### Results: transverse speed of sound and product of resistivity and mean free path of elemental crystals

All 13 elemental crystals in the table were calculated in VASP with LDA, and the transverse speed of sound and product of resistivity and mean free path given are the resulting values.

```
crystal      transverse speed of sound (km/s)  resistivity × mean free path (×10⁻¹⁶ Ω m²)
Fe (bcc)                                  3.6                                         4.4
Ni (fcc)                                  3.4                                         3.8
Mo (bcc)                                  3.4                                         5.6
V (bcc)                                   1.9                                         3.2
Cu (fcc)                                  2.6                                         6.4
Al (hcp)                                  2.8                                         4.7
Co (fcc)                                  3.6                                         4.4
Ag (fcc)                                  1.8                                         8.2
Fe (hcp)                                  4.7                                         4.0
Ti (P6/mmm)                               3.5                                        11.8
Pt (fcc)                                  1.8                                         3.4
Rh (fcc)                                  3.8                                         3.2
Ir (fcc)                                  3.3                                         3.7
```

Set against each other, the transverse speed of sound and the product of resistivity and mean free path of these crystals show no clear connection.